This table holds calculated maximum atomic spin moment and gap between filled and empty levels of 13 point defects in crystals that contain oxygen. Method: mBJ, program: VASP 6.6.1. The crystal structures were relaxed beforehand with r2SCAN.

| crystal | crystal structure | defect | max. spin moment of an atom (μB) | gap between filled and empty levels (eV) |
|---|---|---|---|---|
| LaScSi2O7 | C2 | 7.14% N | 0.592 | 3.7 |
| Al4GeO8 | C2/m | Al vacancy (4-fold site), cell of 25 atoms | 0.789 | 2.6 |
| Si2N2O | Cmc2_1 | N vacancy, cell of 29 atoms | 0.208 | 2.4 |
| Cu2GeO4 | I4_1/amd | S-doped, cell of 28 atoms | 0.775 | 2.2 |
| Zr3SiO8 | Cmmm | Nb-doped, cell of 24 atoms | 0.902 | 1.7 |
| B3BiO6 | C2 | B vacancy (4-fold site), cell of 29 atoms | 0.779 | 1.3 |
| SiGeO4 | C222_1 | Si vacancy, cell of 23 atoms | 0.950 | 1.3 |
| PbTiO3 | P4mm | 25% Ga | 0.448 | 1.2 |
| LiCrO2 | R-3m | F-doped, cell of 28 atoms | 2.710 | 0.4 |
| BiFeO3 | R3c | Be-doped, cell of 40 atoms | 4.002 | 0.0 |
| LiTaO3 | R3c | Ta vacancy, cell of 39 atoms | 0.983 | 0.0 |
| ScZnGaO4 | R3m | P-doped, cell of 28 atoms | 0.441 | 0.0 |
| In2O3 | R-3c | 12.5% Cd | 0.208 | 0.0 |

Mean gap between filled and empty levels: 2.3 eV for the 4 crystals that contain silicon, 0.9 eV for the rest. Between the gap between filled and empty levels and the maximum atomic spin moment of these crystals no clear connection appears.